### Band gap, lattice parameter a, formation energy and effective electron mass of crystals of space group I4_1/a: calculated values

The table below lists the band gap, lattice parameter a, formation energy and effective electron mass of 10 crystals of space group I4_1/a, as they were calculated with r2SCAN in VASP.

| crystal | band gap (eV) | a (Å) | formation energy (eV/atom) | electron mass (mₑ) |
|---|---|---|---|---|
| BaMoSe4 | 0.801 | 6.742 | -1.00 | 1.03 |
| SrMoSe4 | 0.538 | 6.614 | -0.93 | 0.80 |
| BaMoS4 | 1.318 | 6.486 | -1.20 | 1.21 |
| KTcS4 | 0.705 | 6.400 | -0.59 | 1.16 |
| MoPbO4 | 3.010 | 5.461 | -2.02 | 1.03 |
| AgReO4 | 2.226 | 5.361 | -1.34 | 1.10 |
| CaWO4 | 4.488 | 5.258 | -2.87 | 3.37 |
| ScNbO4 | 3.815 | 5.006 | -3.38 | 1.84 |
| CaSO4 | 6.863 | 4.858 | -2.39 | 1.23 |
| LiIO4 | 2.432 | 4.855 | -0.77 | 0.52 |

Crystals with a higher formation energy tended to have a smaller effective electron mass. This did not hold for KTcS4 and BaMoSe4. The formation energy of KTcS4 was higher (-0.59 eV/atom against -1.00 eV/atom), while its effective electron mass was larger (1.16 mₑ against 1.03 mₑ).

The tendency was likewise broken by BaMoS4 when set beside MoPbO4. Its formation energy was higher, -1.20 eV/atom as opposed to -2.02 eV/atom for MoPbO4, while its effective electron mass was larger, 1.21 mₑ as opposed to 1.03 mₑ. Of all the crystals listed, CaWO4 had the largest effective electron mass and LiIO4 the smallest.